## Films that contain gallium: calculated mean nearest-neighbour distance and band gap

For this exercise we took 10 films that contain gallium and calculated their mean nearest-neighbour distance and band gap with PBEsol, using CP2K. The results are in the table.

```
crystal            crystal structure                    film  mean nearest-neighbour distance (Å)  band gap (eV)
NbGaO4(010)                     P2/c                  11.1 Å                                1.901           2.54
Ga2CoRu(110)                  P4/mmm                   6.2 Å                                2.466           0.00
Al2GaAs2P(11-20)                P3m1                   4.0 Å                                2.369           1.83
Ga2O3(0001)                     R-3c                   9.0 Å                                1.892           2.66
GaIr3Ge2(001)                      –  9 Å, Ga at the surface                                2.470           0.00
GaIn2SbAs2(100)                 Imm2                   8.8 Å                                2.566           0.88
GaInAsP(11-20)                     –  8 Å, As at the surface                                2.431           1.38
Al2GaIn2P5(11-20)                R3m                   4.0 Å                                2.349           1.96
GaNiIrBi(010)                 Pmn2_1                  10.5 Å                                2.493           0.00
Ti2AlGa(110)                    Pmmm                   4.6 Å                                2.723           0.00
```

The largest mean nearest-neighbour distance in the table belonged to Ti2AlGa(110), with 2.723 Å, and the smallest to Ga2O3(0001), with 1.892 Å. The mean nearest-neighbour distance and the band gap tended to move in opposite directions. Crystals whose mean nearest-neighbour distance was larger mostly had a band gap that was smaller. Not all crystals followed this. Compared with Ga2CoRu(110), GaIn2SbAs2(100) had a larger mean nearest-neighbour distance, 2.566 Å against 2.466 Å, and still a larger band gap, 0.88 eV against 0.00 eV.